Calculated Drude plasma energy, lattice parameter a and density of crystals of the CsCl type

What follows is a table of 9 crystals of the CsCl type. The Drude plasma energy, lattice parameter a and density given for each were calculated in VASP with PBE.

| crystal | Drude plasma energy (eV) | a (Å) | density (g/cm³) |
|---|---|---|---|
| TaW | 7.927 | 3.243 | 17.76 |
| HfRu | 4.176 | 3.241 | 13.63 |
| NbW | 8.097 | 3.239 | 13.53 |
| MgRh | 6.779 | 3.121 | 6.95 |
| VW | 7.619 | 3.083 | 13.31 |
| TiRu | 4.735 | 3.080 | 8.47 |
| FeMo | 5.781 | 3.007 | 9.27 |
| GaCo | 4.092 | 2.882 | 8.93 |
| VMn | 4.706 | 2.872 | 7.42 |

The lattice parameter a tends to follow the density. Crystals whose density is higher mostly show a larger lattice parameter a, though not in every case. Exceptions exist, and FeMo and MgRh provide one. Although FeMo has the higher density of the two, 9.27 g/cm³ against 6.95 g/cm³, its lattice parameter a of 3.007 Å is smaller than that of MgRh, 3.121 Å. The density spans a range from 6.95 g/cm³ for MgRh up to 17.76 g/cm³ for TaW.